**Crystals of space group I-4m2 and their c-axis Drude plasma energy, lattice parameter a and elastic constant C13**

The table holds calculated c-axis Drude plasma energy, lattice parameter a and elastic constant C13. It covers 9 crystals of space group I-4m2. The calculations used PBEsol in the unnamed code.

| crystal | c-axis Drude plasma energy (eV) | a (Å) | C13 (GPa) |
|---|---|---|---|
| InNiAu2 | 7.455 | 4.001 | 139.75 |
| AlCuAg2 | 6.835 | 3.825 | 107.22 |
| HfPdRuSi2 | 6.092 | 3.901 | 136.91 |
| HfPtRuSi2 | 6.061 | 3.928 | 140.88 |
| TiAl2Ir | 6.056 | 3.885 | 142.44 |
| ZrPtRuSi2 | 6.006 | 3.936 | 134.41 |
| HfNiRuSi2 | 5.771 | 3.786 | 142.31 |
| Cu2AgIr | 2.575 | 3.712 | 171.45 |
| VWC | 2.227 | 4.165 | 150.64 |

The highest c-axis Drude plasma energy belongs to InNiAu2, at 7.455 eV. The lowest c-axis Drude plasma energy belongs to VWC, at 2.227 eV. In most cases a higher elastic constant C13 goes with a lower c-axis Drude plasma energy. This is a tendency, not a law. Compare InNiAu2 and ZrPtRuSi2. The elastic constant C13 of InNiAu2 is higher: 139.75 GPa against 134.41 GPa. But its c-axis Drude plasma energy is higher: 7.455 eV against 6.006 eV. The c-axis Drude plasma energy is not monotonic in HfNiRuSi2 5.771 eV, HfPdRuSi2 6.092 eV, HfPtRuSi2 6.061 eV, although only one element changes down the group.